**Values of formation energy and lattice parameter a obtained for crystals of space group P6_3/mmc that contain carbon**

This section records the formation energy and lattice parameter a calculated for 10 crystals of space group P6_3/mmc that contain carbon. All values came from r2SCAN+SOC calculations carried out in the unnamed plane-wave code.

```
crystal   formation energy (eV/atom)   a (Å)
GaMo2C                         -0.15  3.0560
Ti3Al3C5                       -0.65  3.2110
Sc2GaC                         -0.67  3.2959
Nb3AlC2                        -0.68  3.1157
Zr3Al3C5                       -0.75  3.3483
Hf3Al3C5                       -0.76  3.3172
Zr2GaC                         -0.87  3.3332
Hf2GaC                         -0.88  3.2761
Ti3AlC2                        -0.93  3.0691
Hf3AlC2                        -0.94  3.2783
```

Within this table, the lattice parameter a showed no consistent dependence on the formation energy. The series Ti3Al3C5 -0.65 eV/atom, Zr3Al3C5 -0.75 eV/atom, Hf3Al3C5 -0.76 eV/atom differed only in one element, taken from successive rows of the same group, and showed a drop in formation energy at each step.